Current results on longitudinal speed of sound, Debye temperature and density for crystals that contain sulfur

The table below lists the longitudinal speed of sound, Debye temperature and density I have calculated so far for 9 crystals that contain sulfur, using r2SCAN+D3(BJ) in the unnamed code. The mean atomic mass in the table is not a calculated result. It follows directly from the formula of each crystal.

```
crystal	longitudinal speed of sound (km/s)	elastic Debye temperature (K)	density (g/cm³)	mean atomic mass (u)
PtS2 (Pa-3)	5.10	329	8.65	86
Zn3TeS2 (I-4m2)	4.76	300	4.88	65
ZrHf2Te2S4 (C2/m)	3.09	204	5.85	92
ZnHgSeS (R3m)	3.67	203	6.56	94
Zn3Hg3TeSe3S2 (P31m)	3.56	197	6.74	102
Zn2Hg2TeSe2S (R3m)	3.47	188	6.73	106
Cd3TeS2 (I-4m2)	3.77	187	5.24	88
Hg3Sb2S2Cl8 (C2/m)	2.84	166	4.97	80
AsTeS2 (P1)	1.96	119	3.77	67
```

Broadly, a crystal with a higher Debye temperature also has a higher longitudinal speed of sound in these results. The trend fails for ZrHf2Te2S4 and Cd3TeS2. ZrHf2Te2S4 leads in Debye temperature, 204 K to 187 K, and yet its longitudinal speed of sound of 3.09 km/s is lower than the 3.77 km/s of Cd3TeS2. Among these results, AsTeS2 has the lowest Debye temperature (119 K) and PtS2 the highest Debye temperature (329 K).